**Calculated Poisson's ratio, elastic constant C44, formation energy and Debye temperature of crystals that contain vanadium**

For 7 crystals that contain vanadium, the Poisson's ratio, elastic constant C44, formation energy and Debye temperature were calculated with PBEsol in VASP 6.6.1. The values are given below.

```
crystal            Poisson's ratio  C44 (GPa)  formation energy (eV/atom)  elastic Debye temperature (K)
VAu3 (P4/mmm)               0.3788       58.9                      -0.044                            218
VCr (CsCl type)             0.3851       34.6                      -0.087                            426
VZn3 (Cu3Au type)           0.2652       98.8                      -0.063                            436
V2Cd2O7 (Fd-3m)             0.2935       96.2                      -1.925                            580
VWC2 (P-3m1)                0.2366      266.4                      -0.129                            692
HfNbV2N4 (P3m1)             0.2578      152.1                      -1.373                            694
Ti2VC3 (I4/mmm)             0.2112      186.8                      -0.781                            961
```

Where the Debye temperature is higher, the formation energy is mostly lower. Against the tendency, the formation energy of Ti2VC3 is higher than that of V2Cd2O7 (-0.781 eV/atom against -1.925 eV/atom), although Ti2VC3 has the higher Debye temperature (961 K against 580 K).